**Maximum shift of a host atom and outward shift of the neighbours for a set of silicon vacancies**

Please find below the maximum shift of a host atom and outward shift of the neighbours of 14 silicon vacancies, which I calculated with PET-OMat-S in UPET.

```
crystal      crystal structure                                                           defect  max. shift of a host atom (Å)  mean outward shift of neighbours (Å)
MoSi2C3                   P3m1                       Si vacancy (site 4 of 4), cell of 47 atoms                          0.223                                 0.195
W2MoSi6                   C2/m        Si vacancy (next to 3 Mo, 5 Si and 2 W), cell of 26 atoms                          0.110                                -0.004
SiGe7                     P3m1                                     Si vacancy, cell of 31 atoms                          0.511                                -0.144
Si3Ge3N8                  R-3m                       Si vacancy (6-fold site), cell of 27 atoms                          0.145                                 0.144
SnGeSiC                  P-4m2                                     Si vacancy, cell of 31 atoms                          1.838                                 0.075
Ni3PdSi2Ge2                 Pm                       Si vacancy (6-fold site), cell of 31 atoms                          0.159                                 0.047
Ta2W2Si7Ge                Imm2                       Si vacancy (site 4 of 7), cell of 23 atoms                          0.080                                 0.004
Si2Ge                    I-4m2                      Si vacancy (next to 4 Si), cell of 29 atoms                          0.316                                -0.306
HfV2Si                 Heusler                                     Si vacancy, cell of 31 atoms                          0.152                                -0.152
ZrTiWSi6                    P2  Si vacancy (next to 9 Si, 1 Ti, 1 W and 3 Zr), cell of 35 atoms                          0.104                                -0.010
WSi2                    I4/mmm                                     Si vacancy, cell of 26 atoms                          0.107                                 0.007
Co2NiSi6                 P-3m1                      Si vacancy (next to 4 Co), cell of 35 atoms                          0.181                                -0.077
TaNiSi            half-Heusler                                     Si vacancy, cell of 23 atoms                          0.120                                 0.081
TiNbSi4                   Amm2                       Si vacancy (site 2 of 4), cell of 29 atoms                          0.242                                -0.037
```

At 0.195 Å, the outward shift of the neighbours of the Si vacancy in MoSi2C3 is the largest in the table. That of the Si vacancy in Si2Ge, at -0.306 Å, is the smallest. In this table, the outward shift of the neighbours and the maximum shift of a host atom do not appear to be related in any clear way.